## Crystals that contain selenium: Poisson's ratio, mean nearest-neighbour distance and shear modulus

The table lists the Poisson's ratio, mean nearest-neighbour distance and shear modulus of 15 crystals that contain selenium, calculated with HSE06 in VASP 6.6.1. The mean atomic mass listed in the table is obtained from the formula and does not depend on the calculations.

```
crystal,structure,Poisson's ratio,mean atomic mass (u),mean nearest-neighbour distance (Å),shear modulus (GPa)
Ca2InAgSe4,I-42m,0.411,77.34,2.6761,7.2
Cd2SeS,I-42d,0.357,83.96,2.5811,17.5
MgCdSe2,P-4m2,0.347,73.66,2.5980,16.9
Ga2CuAgSe4,I-4,0.320,78.34,2.4543,24.6
Ga2SiSe,I-42d,0.245,61.63,2.4290,37.9
ZrSiSe4,I4_1/amd,0.291,72.53,2.3475,35.1
Cd4TeSeS2,I-4,0.353,90.04,2.6060,16.9
GaCuSe2,I-42d,0.295,72.80,2.4305,31.1
AlCd2AgSe4,I-42m,0.350,84.44,2.4983,17.8
MgSe,zinc blende,0.341,51.64,2.5739,17.6
Ag2Se,Pn-3m,0.484,98.24,2.4677,1.2
GaBiSeO6,P312,0.300,50.41,1.8797,73.3
Cd2SeS,P3m1,0.359,83.96,2.5795,17.1
Mg2InAgSe4,I-42m,0.352,73.40,2.5918,16.1
AlCuSe2,I-42d,0.314,62.12,2.4112,30.1
```

Among these crystals, GaBiSeO6 has the highest shear modulus (73.3 GPa) and Ag2Se the lowest shear modulus (1.2 GPa). Shear modulus and Poisson's ratio are negatively correlated in this set: crystals whose shear modulus is higher mostly have a lower Poisson's ratio. One exception concerns Cd2SeS (P3m1) and Mg2InAgSe4. The shear modulus is higher for Cd2SeS (P3m1) (17.1 GPa) than for Mg2InAgSe4 (16.1 GPa), whereas the Poisson's ratio is higher for Cd2SeS (P3m1) (0.359) than for Mg2InAgSe4 (0.352). The 4 crystals that contain gallium have a mean shear modulus of 41.7 GPa, compared with 17.6 GPa for the others.

Calculations of this kind do not show whether all of these crystals can be made, and some of them exist only on paper.